Summary of density of states near the Fermi level and Poisson's ratio for crystals with the antifluorite structure

The table below lists the density of states near the Fermi level and Poisson's ratio of 10 crystals with the antifluorite structure, as calculated with PBEsol in Quantum ESPRESSO.

| crystal | DOS within 0.2 eV of the Fermi level (states/eV per atom) | Poisson's ratio |
|---|---|---|
| Hg2Ge | 0.37 | 0.4798 |
| Ga2Hg | 0.35 | 0.4725 |
| Ti2Ni | 1.76 | 0.4599 |
| Ga2Pd | 0.37 | 0.4190 |
| Al2Ir | 0.42 | 0.3702 |
| In2Pd | 0.38 | 0.3639 |
| Rh2P | 0.31 | 0.3330 |
| Al2Cu | 0.28 | 0.2625 |
| Mg2Sn | 0.08 | 0.2324 |
| Be2B | 0.25 | 0.1943 |

Of the crystals in the table, Ti2Ni has the highest density of states near the Fermi level, at 1.76 states/eV per atom, and Mg2Sn has the lowest, at 0.08 states/eV per atom. The data indicate that density of states near the Fermi level and Poisson's ratio tend to increase together. A higher density of states near the Fermi level is mostly accompanied by a higher Poisson's ratio. The tendency is not followed by Al2Ir and Ga2Hg. Here Al2Ir has the higher density of states near the Fermi level, 0.42 states/eV per atom compared with 0.35 states/eV per atom, while its Poisson's ratio of 0.3702 is lower than the value of 0.4725 for Ga2Hg. Another case of this kind is found in Ti2Ni and Hg2Ge. The density of states near the Fermi level of Ti2Ni, 1.76 states/eV per atom, is higher than that of Hg2Ge, 0.37 states/eV per atom. Nevertheless, the Poisson's ratio of Ti2Ni (0.4599) is lower than that of Hg2Ge (0.4798).